The density and volume per atom given below for 15 crystals of two elements come from calculations with PBEsol in JDFTx 1.7.0. Unlike the other columns, the mean atomic mass comes straight from the chemical formula and was not calculated.

```
crystal,density (g/cm³),mean atomic mass (u),volume per atom (Å³)
WS2 (P6_3/mmc),7.6,83,18.1
CuO (CsCl type),7.6,40,8.7
HgI2 (Cmc2_1),6.3,151,40.1
AlCo (CsCl type),6.2,43,11.4
AlNi (CsCl type),6.1,43,11.7
HfS2 (CdI2 type),6.0,81,22.2
AlFe (CsCl type),6.0,41,11.4
MnO (rock salt),6.0,35,9.9
SnS (Cmcm),5.4,75,23.3
MnI2 (CdI2 type),5.1,103,33.6
BaH2 (P6_3/mmc),4.7,46,16.3
BaC2 (I4/mmm),4.0,54,22.4
SrB6 (Pm-3m),3.5,22,10.4
RbCl (rock salt),2.9,60,35.1
CaC2 (I4/mmm),2.3,21,15.4
```

HgI2 stands out with the largest volume per atom, 40.1 Å³, whereas the smallest value, 8.7 Å³, is found for CuO. On the whole, crystals with a higher mean atomic mass also tend to have a larger volume per atom, although the trend is not without exceptions. WS2 and RbCl go against this tendency: with a mean atomic mass of 83 u, WS2 exceeds RbCl (60 u) in this respect, yet its volume per atom, 18.1 Å³, is smaller than that of RbCl, 35.1 Å³.